Calculated electron–phonon coupling constant and c-axis phonon-limited resistivity at 300 K of crystals of two elements

The following table gives electron–phonon coupling constant and c-axis phonon-limited resistivity at 300 K for 12 crystals of two elements. Each value is a calculated one. The method is PBEsol, and the program is the unnamed code.

| crystal | electron–phonon coupling λ | c-axis phonon-limited resistivity at 300 K (μΩ cm) |
|---|---|---|
| Cu3Pd (P6_3/mmc) | 0.12 | 3 |
| CdPt (P4/mmm) | 0.15 | 3 |
| VW2 (I4/mmm) | 0.19 | 4 |
| Ni3C (P6_322) | 0.26 | 12 |
| TiW3 (P4/mmm) | 0.30 | 7 |
| PtRh (P4/nmm) | 0.38 | 9 |
| TiAl5 (R-3c) | 0.42 | 51 |
| LaGe2 (I4_1/amd) | 0.64 | 25 |
| Ru3Mo (P6_3/mmc) | 0.65 | 13 |
| Hf2N (CdI2 type) | 0.65 | 38 |
| Nb4Cu3 (P6/mmm) | 0.70 | 24 |
| AgO (P4_2/mmc) | 0.76 | 57 |

The electron–phonon coupling constant and the c-axis phonon-limited resistivity at 300 K tend to rise together. A larger electron–phonon coupling constant usually goes with a higher c-axis phonon-limited resistivity at 300 K. An exception is Nb4Cu3. Its electron–phonon coupling constant of 0.70 is larger than the 0.42 of TiAl5. Its c-axis phonon-limited resistivity at 300 K of 24 μΩ cm is lower than the 51 μΩ cm of TiAl5. AgO has the largest electron–phonon coupling constant in the table, 0.76. Cu3Pd has the smallest, 0.12.